Below, 11 zinc-doped crystals are listed together with their distance to the site's neighbours, substitution energy, change in volume per atom and density of states near the Fermi level, which were obtained from r2SCAN calculations in the unnamed code.

| crystal | crystal structure | defect | mean distance to neighbours (Å) | substitution energy (eV) | change in volume (%) | DOS within 0.4 eV of the Fermi level (states/eV per atom) |
|---|---|---|---|---|---|---|
| WSi2 | I4/mmm | Zn-doped, cell of 27 atoms | 2.657 | 4.04 | 1.04 | 0.163 |
| Al5Mo | R-3c | Zn-doped, cell of 36 atoms | 2.777 | 0.23 | −0.09 | 0.200 |
| GaInSb2 | Cm | Zn-doped, cell of 32 atoms | 2.879 | 0.08 | −0.45 | 0.359 |
| BaMgAgGe2 | I-4m2 | Zn-doped, cell of 45 atoms | 2.717 | 0.65 | 0.14 | 0.274 |
| TiAl4Mo | Amm2 | Zn-doped, cell of 36 atoms | 2.800 | 0.30 | −0.25 | 0.548 |
| AlCo2Si2 | P-3m1 | Zn-doped, cell of 45 atoms | 2.378 | 0.99 | 0.05 | 0.353 |
| GaInSe3 | R32 | Zn-doped, cell of 30 atoms | 2.674 | 0.71 | 0.06 | 0.465 |
| CoPtO2 | R-3m | Zn-doped, cell of 28 atoms | 2.001 | 0.33 | 1.37 | 0.260 |
| CdSe | rock salt | Zn-doped, cell of 32 atoms | 2.806 | 0.31 | −0.20 | 0.247 |
| Ru | hcp | Zn-doped, cell of 36 atoms | 2.703 | 0.48 | 0.08 | 0.801 |
| TiAl3 | Cu3Au type | Zn-doped, cell of 32 atoms | 2.788 | −0.10 | −0.38 | 0.498 |

Where the distance to the site's neighbours is larger, the change in volume per atom is mostly smaller. This tendency is not followed by Zn-doped BaMgAgGe2 and Zn-doped AlCo2Si2. Although Zn-doped BaMgAgGe2 has the larger distance to the site's neighbours (2.717 Å, compared with 2.378 Å for Zn-doped AlCo2Si2), its change in volume per atom of 0.14 % is larger than the 0.05 % of Zn-doped AlCo2Si2. For Zn-doped GaInSb2 a distance to the site's neighbours of 2.879 Å was obtained, the largest in the set, and for Zn-doped CoPtO2 one of 2.001 Å, the smallest.